This table covers 9 films with (11-20) faces that contain selenium. Its columns show the band gap and electron affinity. Each value is the result of a calculation with PBE+D3(BJ), done in CP2K. The atom positions and cell shapes come from an earlier relaxation with PBEsol.

| crystal | crystal structure | film | band gap (eV) | electron affinity (eV) |
|---|---|---|---|---|
| InCuSe2(11-20) | P3m1 | 6.1 Å | 0.6 | 4.440 |
| Cd2HgSeS2(11-20) | P3m1 | 8.4 Å | 1.3 | 4.426 |
| Hg2SeS(11-20) | P3m1 | 6.4 Å | 1.3 | 4.335 |
| Hg2TeSe(11-20) | P3m1 | 8.9 Å | 1.0 | 4.178 |
| Zn2SeS(11-20) | R3m | 7.8 Å | 2.2 | 3.615 |
| NaSbTeSe(11-20) | R3m | 8.4 Å | 1.0 | 3.494 |
| Zn3TeSeS(11-20) | P3m1 | 8.1 Å | 2.0 | 3.398 |
| Mg2Zn2TeSe3(11-20) | – | 8 Å, Te at the surface | 2.4 | 3.353 |
| La2SeO2(11-20) | P-3m1 | 8.1 Å | 2.2 | 1.846 |

As a rule, the electron affinity goes down as the band gap goes up. It is a tendency, not a law. Cd2HgSeS2(11-20) and Hg2TeSe(11-20) go against the trend. The band gap is 1.3 eV for Cd2HgSeS2(11-20) and 1.0 eV for Hg2TeSe(11-20). But the electron affinity is 4.426 eV for Cd2HgSeS2(11-20) and 4.178 eV for Hg2TeSe(11-20), so it is larger for Cd2HgSeS2(11-20). At the top for band gap stands Mg2Zn2TeSe3(11-20), with 2.4 eV. At the bottom stands InCuSe2(11-20), with 0.6 eV.